Minimum direct gap and ionisation energy for a set of films with (010) faces that contain oxygen

This table contains the minimum direct gap and ionisation energy of 9 films with (010) faces that contain oxygen. All values were obtained from calculations with LDA in VASP 6.6.1. Structural relaxation had been carried out beforehand with r2SCAN, and the resulting structures were used without further change.

<table>
<tr><th>crystal</th><th>crystal structure</th><th>film</th><th>minimum direct gap (eV)</th><th>ionisation energy (eV)</th></tr>
<tr><td>TiO2(010)</td><td>Pbca</td><td>13.8 Å</td><td>2.2</td><td>8.046</td></tr>
<tr><td>Au2O3(010)</td><td>Fdd2</td><td>12.8 Å</td><td>0.3</td><td>6.869</td></tr>
<tr><td>Y2Si2O7(010)</td><td>P2_1/c</td><td>16.2 Å</td><td>4.1</td><td>6.744</td></tr>
<tr><td>Na3In2CoO6(010)</td><td>C2/m</td><td>4.7 Å</td><td>0.4</td><td>3.841</td></tr>
<tr><td>LaCO(010)</td><td>C2/m</td><td>7.9 Å</td><td>2.9</td><td>4.824</td></tr>
<tr><td>MgV2O6(010)</td><td>C2/m</td><td>6.9 Å</td><td>2.6</td><td>7.905</td></tr>
<tr><td>HfSnO4(010)</td><td>Pnc2</td><td>9.8 Å</td><td>2.3</td><td>7.918</td></tr>
<tr><td>PbSO3(010)</td><td>P2_1/m</td><td>10.6 Å</td><td>3.0</td><td>6.430</td></tr>
<tr><td>V2O5(010)</td><td>Pmmn</td><td>17.5 Å</td><td>1.4</td><td>6.916</td></tr>
</table>

The minimum direct gap does not appear to follow the ionisation energy in any consistent way across this set of crystals.